Computed shear modulus and lattice parameter a of selected crystals of space group P-42_1m

This table gives calculated values of the shear modulus and lattice parameter a for 9 crystals of space group P-42_1m. All calculations were carried out with PBEsol in the unnamed code.

```
crystal  shear modulus (GPa)   a (Å)
YAgS2                     33  6.4161
IrRuO4                   103  4.4649
VSnO4                    101  4.6040
SnSiO4                   129  4.4726
TiVO4                    104  4.5584
GeSnO4                   105  4.5981
ScAgS2                    37  6.2050
HfSnO4                    94  4.7997
RuWO4                    110  4.7584
```

The highest shear modulus here is that of SnSiO4, 129 GPa, and the lowest is found for YAgS2, 33 GPa. On the whole, the shear modulus is lower where the lattice parameter a is larger. RuWO4 and IrRuO4 go against this tendency. The lattice parameter a is larger for RuWO4 (4.7584 Å) than for IrRuO4 (4.4649 Å), whereas the shear modulus of RuWO4, 110 GPa, is higher than that of IrRuO4, 103 GPa. For the 4 crystals that contain tin, the mean shear modulus comes to 107 GPa. For all other crystals it is 77 GPa.